Shown below are 8 point defects in crystals that contain phosphorus with their distance to the site's neighbours and change in volume per atom. All values were calculated with PBEsol using the unnamed code.

| crystal | crystal structure | defect | mean distance to neighbours (Å) | change in volume (%) |
|---|---|---|---|---|
| Ga4In2Sb3P3 | Pmm2 | Cd-doped, cell of 24 atoms | 2.685 | -1.159 |
| TaP | I4_1md | S-doped, cell of 36 atoms | 2.513 | -0.272 |
| Ga5AsP4 | Cm | Ge-doped, cell of 30 atoms | 2.394 | 0.397 |
| YP5 | P2_1/m | Ca-doped, cell of 36 atoms | 2.971 | -0.475 |
| Ti2AlPt2P | R3m | Ir-doped, cell of 24 atoms | 2.516 | -0.296 |
| SrRuP2O8 | C2/m | Si-doped, cell of 36 atoms | 1.629 | 0.875 |
| Ga6PN5 | Cm | 10% C | 1.933 | 0.242 |
| KMgP | Cmme | Ba-doped, −4.5% biaxial strain in the (110) plane, cell of 24 atoms | 3.495 | 0.233 |

On the whole, the crystals whose change in volume per atom is larger are those whose distance to the site's neighbours is smaller. The trend does not hold everywhere. Compared with Cd-doped Ga4In2Sb3P3, Ba-doped KMgP has a larger change in volume per atom (0.233 % against -1.159 %), but its distance to the site's neighbours is larger (3.495 Å against 2.685 Å). The distance to the site's neighbours ranges from 1.629 Å for Si-doped SrRuP2O8 to 3.495 Å for Ba-doped KMgP.